The Drude plasma energy, density and net spin moment per atom shown here were obtained from PBEsol calculations in VASP for 10 crystals of three elements.

<table>
<tr><th>crystal</th><th>Drude plasma energy (eV)</th><th>density (g/cm³)</th><th>net moment per atom (μB)</th></tr>
<tr><td>Fe2PdPt (Cmmm)</td><td>6.100</td><td>12.9</td><td>1.612</td></tr>
<tr><td>MgMnBi (half-Heusler)</td><td>3.490</td><td>7.0</td><td>1.238</td></tr>
<tr><td>Mn3PdN (Pm-3m)</td><td>3.891</td><td>8.2</td><td>1.753</td></tr>
<tr><td>Sc2MnS3 (Immm)</td><td>4.687</td><td>4.0</td><td>0.693</td></tr>
<tr><td>FeNiPt2 (P2/m)</td><td>6.231</td><td>15.8</td><td>1.073</td></tr>
<tr><td>FeCoPd (I4mm)</td><td>5.642</td><td>9.9</td><td>1.580</td></tr>
<tr><td>LiTiTe2 (P-3m1)</td><td>2.767</td><td>5.8</td><td>0.113</td></tr>
<tr><td>AlCoCu2 (R-3m)</td><td>5.811</td><td>7.4</td><td>0.416</td></tr>
<tr><td>ZnCo2Ge (Heusler)</td><td>4.281</td><td>9.4</td><td>0.046</td></tr>
<tr><td>CoNiRu2 (Pmm2)</td><td>5.256</td><td>11.1</td><td>0.434</td></tr>
</table>

When the crystals were compared, those with a higher density mostly also had a higher Drude plasma energy. An exception to this was MgMnBi: its density (7.0 g/cm³) was higher than that of Sc2MnS3 (4.0 g/cm³), but its Drude plasma energy (3.490 eV) was lower than that of Sc2MnS3 (4.687 eV). Another exception was ZnCo2Ge compared with AlCoCu2. With 9.4 g/cm³, ZnCo2Ge had the higher density (against 7.4 g/cm³ for AlCoCu2), yet we obtained a lower Drude plasma energy for ZnCo2Ge, 4.281 eV against 5.811 eV. For the 3 crystals that contain iron, the mean Drude plasma energy came to 5.991 eV, compared with 4.312 eV for all the others.